The table lists the elastic constant C44 and Poisson's ratio of 15 crystals of three elements, calculated with LDA in VASP 6.6.1. Unlike the other columns, the mean atomic mass is not calculated but taken from the formula.

<table>
<tr><th>crystal</th><th>mean atomic mass (u)</th><th>C44 (GPa)</th><th>Poisson's ratio</th></tr>
<tr><td>InTlSe2 (I4/mcm)</td><td>119.29</td><td>15.2</td><td>0.295</td></tr>
<tr><td>GaAgTe2 (I-42d)</td><td>108.20</td><td>26.8</td><td>0.338</td></tr>
<tr><td>Cd2TeSe (P3m1)</td><td>107.85</td><td>12.6</td><td>0.366</td></tr>
<tr><td>YIn3N4 (Pm-3m)</td><td>61.17</td><td>119.4</td><td>0.250</td></tr>
<tr><td>Rb2PdC2 (P-3m1)</td><td>60.28</td><td>5.2</td><td>0.324</td></tr>
<tr><td>Mg3ZnSe4 (P4/mmm)</td><td>56.77</td><td>45.7</td><td>0.235</td></tr>
<tr><td>Al2CoRu (P4/mmm)</td><td>53.49</td><td>137.2</td><td>0.263</td></tr>
<tr><td>HfGeO4 (I-4m2)</td><td>52.52</td><td>44.1</td><td>0.360</td></tr>
<tr><td>ZrSnO3 (cubic perovskite)</td><td>51.59</td><td>57.2</td><td>0.307</td></tr>
<tr><td>Li3PSe4 (I-42m)</td><td>45.96</td><td>15.6</td><td>0.375</td></tr>
<tr><td>Al3SbP2 (P3m1)</td><td>44.11</td><td>33.4</td><td>0.276</td></tr>
<tr><td>Na2PdC2 (P-3m1)</td><td>35.28</td><td>9.9</td><td>0.314</td></tr>
<tr><td>NaMoO3 (cubic perovskite)</td><td>33.39</td><td>69.7</td><td>0.294</td></tr>
<tr><td>BeGeN2 (I-42d)</td><td>27.41</td><td>200.0</td><td>0.219</td></tr>
<tr><td>TiSi2C3 (I-4m2)</td><td>23.34</td><td>66.7</td><td>0.322</td></tr>
</table>

In most cases, a crystal with a higher Poisson's ratio has a lower elastic constant C44. HfGeO4 goes against this tendency. Its Poisson's ratio is higher than that of InTlSe2 (0.360 against 0.295), yet its elastic constant C44, 44.1 GPa, is higher than the 15.2 GPa of InTlSe2. At the top of the range of Poisson's ratio is Li3PSe4 with 0.375. At the bottom is BeGeN2 with 0.219.